### Silicon vacancies: maximum atomic spin moment and maximum gap near the Fermi level

The maximum atomic spin moment and maximum gap near the Fermi level of 9 silicon vacancies fill the table below. None of these numbers is measured. GPAW computes them all with HSE06@PBE. All calculations start from crystal structures that PBEsol has already relaxed.

```
crystal    crystal structure                                      defect  max. spin moment of an atom (μB)  max. gap near the Fermi level (eV)
Si3GeO8                   C2  Si vacancy (site 1 of 2), cell of 23 atoms                              0.56                                 2.7
Y2Si2O7                 C2/m                Si vacancy, cell of 32 atoms                              0.60                                 2.4
LaNbSi2O8              I-4m2  Si vacancy (site 1 of 2), cell of 35 atoms                              0.34                                 2.3
HfSi2GeO8                I-4  Si vacancy (site 1 of 2), cell of 23 atoms                              0.42                                 2.6
MgSiN2                 I-42d                Si vacancy, cell of 31 atoms                              0.28                                 1.8
SiO2                      C2  Si vacancy (site 1 of 3), cell of 23 atoms                              0.45                                 3.9
Si2CN4                  Aea2                Si vacancy, cell of 27 atoms                              0.30                                 4.0
HfSiO4                 F-43m                Si vacancy, cell of 23 atoms                              0.70                                 2.5
Al2SiO5                  P-1  Si vacancy (site 1 of 2), cell of 31 atoms                              0.52                                 3.8
```

This set of crystals reveals no clear connection between the maximum gap near the Fermi level and the maximum atomic spin moment. The Si vacancy in Si2CN4 has the largest maximum gap near the Fermi level in the table, 4.0 eV, while the Si vacancy in MgSiN2 has the smallest, 1.8 eV.